Crystals that contain niobium: formation energy, band gap, density and volume per atom

Below are calculated values of the formation energy, band gap, density and volume per atom for 11 crystals that contain niobium. The method throughout was r2SCAN+D3(BJ)-ATM, run in the unnamed plane-wave code.

| crystal | structure | formation energy (eV/atom) | band gap (eV) | density (g/cm³) | volume per atom (Å³) |
|---|---|---|---|---|---|
| Sr2NbInO6 | Fm-3m | −2.899 | 4.2 | 5.859 | 13.57 |
| KLiNb2O6 | R3 | −2.752 | 3.3 | 4.399 | 12.38 |
| RbKNb2O6 | R3m | −2.768 | 2.8 | 5.098 | 13.24 |
| NbCl5 | P2_1/c | −1.506 | 2.4 | 2.529 | 29.56 |
| KNbO3 | cubic perovskite | −2.801 | 2.0 | 4.709 | 12.70 |
| Nb2Br5Cl3 | Cm | −1.383 | 1.1 | 4.138 | 27.76 |
| TaNbSe5 | P1 | −0.591 | 0.3 | 5.998 | 26.45 |
| Nb4CN3 | P3m1 | −1.029 | 0.0 | 8.043 | 10.99 |
| NbSnS4 | P2/m | −0.852 | 0.0 | 4.267 | 22.04 |
| HfTaNbC3 | I4mm | −0.875 | 0.0 | 11.755 | 11.50 |
| NbV3N4 | P4/mmm | −1.147 | 0.0 | 6.809 | 9.20 |

On the whole, crystals with a larger band gap have a lower formation energy. The tendency is not without exceptions. It does not hold for TaNbSe5 against Nb4CN3: band gap 0.3 eV against 0.0 eV, but formation energy −0.591 eV/atom against −1.029 eV/atom, so the formation energy of TaNbSe5 is higher. Splitting the table, the 4 crystals that contain oxygen average 3.1 eV in band gap, and the rest average 0.5 eV.